### Table of density and mean nearest-neighbour distance for crystals of space group R-3m

These are my MACE-MPA-0 results from MACE 0.3.16 for 9 crystals of space group R-3m, listing the density and mean nearest-neighbour distance of each.

| crystal | density (g/cm³) | mean nearest-neighbour distance (Å) |
|---|---|---|
| Li3NbFe3O8 | 4.18 | 2.074 |
| LiNiO2 | 4.65 | 2.028 |
| YZnPO | 4.93 | 2.352 |
| Sc3InN4 | 5.35 | 2.261 |
| TiSnO4 | 6.16 | 2.135 |
| DyZnPO | 6.80 | 2.329 |
| LuAgO2 | 8.24 | 2.131 |
| InPd | 9.83 | 2.805 |
| AlIr | 12.89 | 2.589 |

The density ranges from 4.18 g/cm³ for Li3NbFe3O8 up to 12.89 g/cm³ for AlIr. In general, the density and the mean nearest-neighbour distance go up together here. Where the density is higher, the mean nearest-neighbour distance tends to be larger too.

It doesn't hold for every pair. For LuAgO2 I get a density of 8.24 g/cm³ and a mean nearest-neighbour distance of 2.131 Å, for YZnPO a density of 4.93 g/cm³ and a mean nearest-neighbour distance of 2.352 Å, so LuAgO2 has the higher density but its mean nearest-neighbour distance is smaller. The mean density is 5.83 g/cm³ among the 6 crystals that contain oxygen, against 9.36 g/cm³ among those that don't.